Table of volume per atom, Debye temperature and formation energy for crystals that contain antimony

This section collects volume per atom, Debye temperature and formation energy for 9 crystals that contain antimony. All values are my own r2SCAN results from VASP 6.6.1.

| crystal | structure | volume per atom (Å³) | elastic Debye temperature (K) | formation energy (eV/atom) |
|---|---|---|---|---|
| CdSnSb2 | I-42d | 35.0 | 192 | −0.087 |
| B4SbP3 | Amm2 | 13.2 | 809 | −0.156 |
| AlGa2In3Sb6 | P31m | 32.1 | 231 | −0.207 |
| AlIn2Sb3 | I-4m2 | 33.2 | 228 | −0.234 |
| In3SbAsP | Cm | 29.6 | 246 | −0.312 |
| Al3SbAs2 | P3m1 | 25.0 | 361 | −0.466 |
| RuSbO3 | R3c | 12.0 | 343 | −1.032 |
| ScSb | rock salt | 25.5 | 311 | −1.128 |
| Mg2BiSb3O12 | Cmm2 | 11.6 | 566 | −1.874 |

Crystals with a higher Debye temperature mostly have a smaller volume per atom. The tendency does not hold for B4SbP3 and RuSbO3. Although B4SbP3 has the higher Debye temperature, 809 K compared with 343 K, its volume per atom of 13.2 Å³ is larger than the 12.0 Å³ of RuSbO3. The 3 crystals that contain indium have a mean Debye temperature of 235 K, against 430 K for the others.

Calculations of this kind do not show whether all of these crystals can be made, and some of them exist only on paper.